### Shear modulus, effective hole mass, transverse speed of sound and refractive index of crystals that contain tellurium

Each row holds one of 10 crystals that contain tellurium, together with its shear modulus, effective hole mass, transverse speed of sound and refractive index. The values come from PBEsol calculations run in VASP.

```
crystal     structure  shear modulus (GPa)  hole mass (mₑ)  transverse speed of sound (km/s)  long-wavelength refractive index
MgZnTeSe          R3m                 18.3            0.25                              2.01                              2.57
MgZnTe2           R3m                 16.1            0.27                              1.86                              2.69
Ca4Te3Se        Pm-3m                 27.0            0.31                              2.50                              2.58
BeTe         wurtzite                 40.5            0.35                              2.81                              2.74
Ba3PbTe4        Pm-3m                 17.5            0.40                              1.73                              3.02
Mg3Te2S          P3m1                 12.9            0.44                              1.95                              2.29
Mg6TeSe3S2       P3m1                 14.8            0.47                              2.20                              2.18
Li8Te3S         Pm-3m                 21.8            0.49                              2.61                              2.21
Mg2TeSe            Cm                 12.4            0.54                              1.86                              2.29
Cs2TeICl5        I4mm                  5.9            1.58                              1.25                              1.93
```

- At the top end of the shear modulus range stands BeTe with 40.5 GPa. The bottom end is Cs2TeICl5 with 5.9 GPa.
- A higher transverse speed of sound usually goes with a higher shear modulus in this table, with some exceptions.
- For Mg3Te2S and Ba3PbTe4 the tendency is reversed: transverse speed of sound 1.95 km/s against 1.73 km/s, shear modulus 12.9 GPa against 17.5 GPa, so Mg3Te2S has the higher transverse speed of sound but the lower shear modulus.